The table below lists the density of states near the Fermi level, maximum atomic spin moment and degree of spin polarisation near the Fermi level of 11 crystals of space group P4/mmm, calculated with rSCAN in VASP. Structural relaxation preceded the calculations and was done with PBEsol. The column of mean atomic mass derives from the chemical formula rather than from the calculations.

```json
[
  {"crystal": "Mn6AlSnC2", "DOS within 0.2 eV of the Fermi level (states/eV per atom)": 0.72, "max. spin moment of an atom (μB)": 2.76, "mean atomic mass (u)": 50, "degree of spin polarisation (%)": 23},
  {"crystal": "Mn3Al5Ag2", "DOS within 0.2 eV of the Fermi level (states/eV per atom)": 0.40, "max. spin moment of an atom (μB)": 2.74, "mean atomic mass (u)": 52, "degree of spin polarisation (%)": 18},
  {"crystal": "Mn6GaSnC2", "DOS within 0.2 eV of the Fermi level (states/eV per atom)": 0.72, "max. spin moment of an atom (μB)": 2.84, "mean atomic mass (u)": 54, "degree of spin polarisation (%)": 35},
  {"crystal": "MnFe3", "DOS within 0.2 eV of the Fermi level (states/eV per atom)": 0.63, "max. spin moment of an atom (μB)": 2.55, "mean atomic mass (u)": 56, "degree of spin polarisation (%)": 31},
  {"crystal": "Fe3Co", "DOS within 0.2 eV of the Fermi level (states/eV per atom)": 0.35, "max. spin moment of an atom (μB)": 2.76, "mean atomic mass (u)": 57, "degree of spin polarisation (%)": 30},
  {"crystal": "Mn3Cu5Ag2", "DOS within 0.2 eV of the Fermi level (states/eV per atom)": 0.41, "max. spin moment of an atom (μB)": 3.79, "mean atomic mass (u)": 70, "degree of spin polarisation (%)": 26},
  {"crystal": "Mn3Zn5Ag2", "DOS within 0.2 eV of the Fermi level (states/eV per atom)": 0.43, "max. spin moment of an atom (μB)": 3.36, "mean atomic mass (u)": 71, "degree of spin polarisation (%)": 29},
  {"crystal": "Fe3Pt", "DOS within 0.2 eV of the Fermi level (states/eV per atom)": 0.68, "max. spin moment of an atom (μB)": 3.05, "mean atomic mass (u)": 91, "degree of spin polarisation (%)": 65},
  {"crystal": "Fe5Ni2Pt3", "DOS within 0.2 eV of the Fermi level (states/eV per atom)": 0.65, "max. spin moment of an atom (μB)": 3.11, "mean atomic mass (u)": 98, "degree of spin polarisation (%)": 54},
  {"crystal": "FeNiPt2", "DOS within 0.2 eV of the Fermi level (states/eV per atom)": 0.58, "max. spin moment of an atom (μB)": 3.40, "mean atomic mass (u)": 126, "degree of spin polarisation (%)": 53},
  {"crystal": "GdPtSn2", "DOS within 0.2 eV of the Fermi level (states/eV per atom)": 0.51, "max. spin moment of an atom (μB)": 6.81, "mean atomic mass (u)": 147, "degree of spin polarisation (%)": 9}
]
```

On the whole, the mean atomic mass follows the maximum atomic spin moment, with a larger maximum atomic spin moment usually accompanied by a higher mean atomic mass. This does not hold for Mn3Cu5Ag2 and Fe5Ni2Pt3. The maximum atomic spin moment of Mn3Cu5Ag2 is larger (3.79 μB against 3.11 μB), while its mean atomic mass is lower (70 u against 98 u). Likewise, the pair of Mn6AlSnC2 and MnFe3 does not follow the pattern, since Mn6AlSnC2 has the larger maximum atomic spin moment (2.76 μB against 2.55 μB) while its mean atomic mass (50 u) is lower than that of MnFe3 (56 u). A mean maximum atomic spin moment of 4.09 μB holds for the 4 crystals that contain platinum, against 2.97 μB for all others. Although the maximum atomic spin moment of Mn3Zn5Ag2 (3.36 μB) is close to that of FeNiPt2 (3.40 μB), their mean atomic mass differs clearly, at 71 u and 126 u.